### Table of defect formation energy and density of states near the Fermi level for point defects in crystals that contain boron

The 13 point defects in crystals that contain boron in the table below were calculated with PBE in the unnamed code, and for each we give the defect formation energy and density of states near the Fermi level.

```
crystal    crystal structure                                                     defect  defect formation energy (eV)  DOS within 0.4 eV of the Fermi level (states/eV per atom)
Ga4B2SbP5               P3m1                 Ga vacancy (site 1 of 4), cell of 35 atoms                          1.99                                                      0.161
LaB5C                   P4mm                               La vacancy, cell of 55 atoms                          1.67                                                      0.197
Al2RuB6                 R-3m                               Al vacancy, cell of 35 atoms                         -1.57                                                      0.249
Mg6Zn2BN              P4/mmm                                B vacancy, cell of 39 atoms                         -1.60                                                      0.355
Nb2CrB2               P4/mbm                               Cr vacancy, cell of 29 atoms                          2.17                                                      0.375
LaRh3B2               P6/mmm                        La-on-Rh antisite, cell of 36 atoms                          3.32                                                      0.413
CoNi2B3                 Amm2                  B vacancy (site 1 of 4), cell of 35 atoms                          0.70                                                      0.456
YScCo4B4              P4/mmm                               Sc vacancy, cell of 39 atoms                          4.52                                                      0.462
TiB                     Pnma                           O interstitial, cell of 33 atoms                         -2.29                                                      0.492
Re7B3                 P6_3mc                 Re vacancy (site 1 of 3), cell of 39 atoms                          1.52                                                      0.511
Mo3B2                 P4/mbm                 Mo vacancy (6-fold site), cell of 29 atoms                          1.99                                                      0.513
ScNbB2                Pmn2_1                  B vacancy (site 2 of 2), cell of 31 atoms                          2.81                                                      0.587
Fe3CoB2                 Fmm2  Fe vacancy (next to 4 B, 4 Co and 7 Fe), cell of 35 atoms                          1.88                                                      0.791
```

We find no clear relation between the density of states near the Fermi level and the defect formation energy in this table. The B vacancy in CoNi2B3 and the Sc vacancy in YScCo4B4 have almost the same density of states near the Fermi level (0.456 states/eV per atom and 0.462 states/eV per atom) but a clearly different defect formation energy: 0.70 eV against 4.52 eV.

We treat the defects as neutral and take their energies with respect to exchanging atoms with the pure elements.